Calculated density of states near the Fermi level, surface energy and work function of films that contain zirconium

All entries in the table come from PBE calculations in GPAW 26.7.0 and give the density of states near the Fermi level, surface energy and work function of 10 films that contain zirconium.

```
crystal         crystal structure   film  DOS within 0.2 eV of the Fermi level (states/eV per atom)  surface energy (J/m²)  work function (eV)
ZrAl3(100)                 I4/mmm  6.0 Å                                                       0.72                   1.71               4.276
ZrCoH3(100)                  Cmcm  3.5 Å                                                       0.37                   1.51               3.602
ZrHfH4(010)                  C2/m  3.5 Å                                                       0.47                   1.60               2.782
ZrNbSi2(11-20)               R-3m  5.6 Å                                                       0.77                   1.86               4.207
ZrTiSi4(110)                 F222  6.4 Å                                                       0.53                   1.96               3.967
ZrHfCN(11-20)                P3m1  4.8 Å                                                       0.60                   2.77               3.406
ZrTe(11-20)               WC type  3.8 Å                                                       1.43                   0.96               4.196
Zr3Al(111)             Cu3Au type  5.1 Å                                                       2.00                   1.68               3.971
ScZr3Si4(100)                Imm2  7.6 Å                                                       0.68                   2.16               3.952
ZrTi2N3(001)                 Immm  4.6 Å                                                       0.54                   2.86               3.480
```

The density of states near the Fermi level is usually higher where the work function is larger. ZrAl3(100) runs against this trend: its work function is larger than that of Zr3Al(111) (4.276 eV against 3.971 eV), yet its density of states near the Fermi level is lower (0.72 states/eV per atom against 2.00 states/eV per atom). A further departure occurs for ZrCoH3(100) and ZrHfCN(11-20): although ZrCoH3(100) has a larger work function (3.602 eV versus 3.406 eV), its density of states near the Fermi level (0.37 states/eV per atom) is lower than that of ZrHfCN(11-20) (0.60 states/eV per atom). Values of work function range from 2.782 eV for ZrHfH4(010) to 4.276 eV for ZrAl3(100).